This table holds 8 films that contain manganese. The density of states near the Fermi level, net spin moment per atom and work function shown for each were calculated with LDA in CP2K 2026.2. The crystal structures come from an earlier relaxation with PBE.

| crystal | crystal structure | film | DOS within 0.2 eV of the Fermi level (states/eV per atom) | net moment per atom (μB) | work function (eV) |
|---|---|---|---|---|---|
| MnZn3(111) | Cu3Au type | 8.8 Å | 0.54 | 0.894 | 4.53 |
| CsMn2P2(101) | I4/mmm | 7.4 Å | 0.50 | 1.006 | 3.64 |
| MnB(001) | Pnma | 6.2 Å | 0.80 | 0.901 | 4.67 |
| MnNiP(010) | Pnma | 5.2 Å | 0.64 | 1.142 | 4.59 |
| MnFeB8(110) | P2/m | 7.5 Å | 0.33 | 0.041 | 5.24 |
| MnNi3(111) | Cu3Au type | 8.2 Å | 1.07 | 1.348 | 4.85 |
| MnP(001) | Pnma | 5.9 Å | 0.86 | 1.109 | 5.16 |
| Mn3Sn(0001) | P6_3/mmc | 6.5 Å | 0.99 | 2.589 | 4.23 |

The largest net spin moment per atom in the table belongs to Mn3Sn(0001) (2.589 μB), the smallest to MnFeB8(110) (0.041 μB). I see a tendency for density of states near the Fermi level and net spin moment per atom to go up together, with some exceptions. Not every pair fits. The net spin moment per atom of MnZn3(111) is smaller than that of CsMn2P2(101) (0.894 μB against 1.006 μB), although the density of states near the Fermi level of MnZn3(111) is higher (0.54 states/eV per atom against 0.50 states/eV per atom).